Listed here are 10 films with (311) faces together with their mean nearest-neighbour distance and surface energy. All values were obtained from PET-MAD-S 1.6 calculations carried out in UPET 0.3.1.

```
crystal,crystal structure,film,mean nearest-neighbour distance (Å),surface energy (J/m²)
Cu(311),fcc,8.5 Å,2.4613,1.9
Mg(311),fcc,6.8 Å,3.1117,0.8
Rh(311),fcc,6.8 Å,2.5864,2.6
Cu3Pt(311),Cu3Au type,4.4 Å,2.4971,2.0
Ag(311),fcc,7.3 Å,2.8299,1.1
Ir(311),fcc,3.5 Å,2.5532,2.9
Ru(311),fcc,6.9 Å,2.5497,3.0
Ta(311),bcc,5.4 Å,2.6888,3.1
SrF2(311),fluorite,10.6 Å,2.3703,1.0
Al2Pd(311),antifluorite,8.9 Å,2.4835,1.7
```

A trend linking the surface energy to the mean nearest-neighbour distance cannot be discerned among these values. Among these crystals, Mg(311) shows the largest mean nearest-neighbour distance (3.1117 Å), while SrF2(311) shows the smallest (2.3703 Å).